Worked example with crystals that contain indium and their maximum atomic spin moment and volume per atom

We calculated the maximum atomic spin moment and volume per atom for 14 crystals that contain indium and collected the results in the table below. The method was PBE+U, and the program was VASP.

| crystal | structure | max. spin moment of an atom (μB) | volume per atom (Å³) |
|---|---|---|---|
| K2V2In2O7 | P1 | 1.9 | 14.46 |
| V3In2SnO8 | Cc | 2.6 | 12.93 |
| RbInCoF6 | Imma | 2.8 | 17.95 |
| RbInFeF6 | Imma | 3.8 | 18.28 |
| ScMn3In2O9 | P-3c1 | 3.8 | 11.91 |
| MnInCoO4 | C2/c | 3.9 | 12.10 |
| RbMn2InF10 | Pmma | 4.0 | 14.18 |
| MnIn2Pd3O8 | P-1 | 4.0 | 12.22 |
| Ba3InFeO6 | R-3c | 4.2 | 16.23 |
| Cs2InFeF6 | Fm-3m | 4.4 | 20.18 |
| Eu2InNi2 | P4/mbm | 6.7 | 22.86 |
| Eu2In16Pt3Rh4 | Cmmm | 6.7 | 22.63 |
| Ca2Eu2In3Ge4 | C2/m | 6.7 | 25.94 |
| EuInCoSn3 | Cmmm | 6.8 | 26.46 |

Looking down the maximum atomic spin moment column, we found the largest value for EuInCoSn3 (6.8 μB) and the smallest for K2V2In2O7 (1.9 μB). As a rule, a larger maximum atomic spin moment went along with a larger volume per atom in this table. The rule was a tendency, and it had exceptions. The trend breaks for MnIn2Pd3O8 and RbInCoF6. Although the maximum atomic spin moment of MnIn2Pd3O8 is larger (4.0 μB, compared with 2.8 μB for RbInCoF6), the volume per atom of MnIn2Pd3O8 is smaller (12.22 Å³, compared with 17.95 Å³). A second case that broke the pattern involved MnInCoO4 and K2V2In2O7. For MnInCoO4 we obtained a maximum atomic spin moment of 3.9 μB and a volume per atom of 12.10 Å³, and for K2V2In2O7 a maximum atomic spin moment of 1.9 μB and a volume per atom of 14.46 Å³. So MnInCoO4 had the larger maximum atomic spin moment, but its volume per atom was smaller. It was also useful to average by group. For the 4 crystals that contain europium, the mean maximum atomic spin moment came to 6.7 μB, compared with 3.5 μB for the remaining crystals.